## Crystals of two elements, computed maximum zone-centre phonon frequency without LO shift, minimum optical phonon frequency, formation energy and mean nearest-neighbour distance

The following table contains the maximum zone-centre phonon frequency without LO shift, minimum optical phonon frequency, formation energy and mean nearest-neighbour distance of 15 crystals of two elements. All values are calculated, using LDA in SIESTA.

\begin{tabular}{lrrrrr}
\hline
crystal & structure & max. phonon at Γ, no LO shift (cm⁻¹) & min. optical phonon at Γ (cm⁻¹) & formation energy (eV/atom) & mean nearest-neighbour distance (Å) \\
\hline
Ge3C & P-4m2 & 563.9 & 96.55 & 0.564 & 2.16 \\
TiAl2 & fluorite & 326.5 & 242.69 & 0.272 & 2.65 \\
SnSb5 & R32 & 104.3 & -31.30 & 0.209 & 3.18 \\
SiGe7 & Amm2 & 391.4 & 56.39 & 0.107 & 2.42 \\
SiGe3 & P-4m2 & 400.7 & 83.75 & 0.009 & 2.41 \\
WP2 & I4/mmm & 341.9 & 169.41 & -0.115 & 2.59 \\
Ag2O & Pn-3m & 603.4 & 30.68 & -0.142 & 2.02 \\
Bi2Te3 & R-3m & 144.9 & 46.67 & -0.222 & 3.10 \\
TaSi & Cmmm & 404.4 & -94.55 & -0.301 & 2.56 \\
LiGa & Fd-3m & 394.2 & 186.94 & -0.386 & 2.63 \\
VSi & Cmmm & 439.5 & -60.02 & -0.389 & 2.45 \\
TaC & P6\_3/mmc & 731.3 & 179.20 & -0.503 & 2.11 \\
TiTe2 & CdI2 type & 278.9 & 103.52 & -0.733 & 2.73 \\
NbB2 & P6/mmm & 828.2 & 440.77 & -0.843 & 1.99 \\
WO3 & ReO3 type & 617.3 & -220.38 & -2.518 & 1.89 \\
\hline
\end{tabular}

Comparing the minimum optical phonon frequency with the formation energy across the table reveals no clear pattern. NbB2 shows the highest minimum optical phonon frequency, 440.77 cm⁻¹, whereas WO3 shows the lowest, −220.38 cm⁻¹. In the table of phonon frequencies, a negative entry stands for an imaginary frequency, and any such entry means the structure is not stable as given.